I ran PBEsol calculations in CP2K 2026.2 for 18 crystals of two elements, and the table collects the resulting density and volume per atom. The mean atomic mass in the table follows from the formula alone, not from any calculation.

```
crystal,structure,density (g/cm³),mean atomic mass (u),volume per atom (Å³)
HgTe,P1,9.87,164.1,27.6
NbIr,P4/mmm,15.34,142.6,15.4
TaRu,P4/mmm,15.09,141.0,15.5
TlF,I4/mmm,8.38,111.7,22.1
TlF,C2/m,8.71,111.7,21.3
NbRu,P4/mmm,10.29,97.0,15.7
TiTe,C2/m,6.66,87.7,21.9
CuPd,Cmmm,10.53,85.0,13.4
PbO2,rutile,8.89,79.7,14.9
GeSe,rock salt,5.68,75.8,22.2
CrBr2,P-1,4.36,70.6,26.9
SnO,P4/nmm,6.07,67.4,18.4
TiSe,Cm,4.52,63.4,23.3
SnO2,rutile,6.57,50.2,12.7
TiSi,Cmmm,4.43,38.0,14.2
SrC2,Fmmm,3.30,37.2,18.7
TiO,CsCl type,5.92,31.9,9.0
Na2S,antifluorite,1.85,26.0,23.4
```

The densities range from 1.85 g/cm³ for Na2S up to 15.34 g/cm³ for NbIr. The density and the mean atomic mass largely move in step: the higher the one, the higher the other, as a rule. The tendency does not hold for TiO compared with CrBr2. Although the density of TiO is higher (5.92 g/cm³ against 4.36 g/cm³), its mean atomic mass, 31.9 u, is lower than the 70.6 u of CrBr2. It may seem surprising that CrBr2, with its heavier atoms, is the less dense of the two. The explanation is the space each atom occupies, 26.9 Å³ for CrBr2 against 9.0 Å³ for TiO. Because density is mean atomic mass over volume per atom, the larger volume outweighs the heavier mass.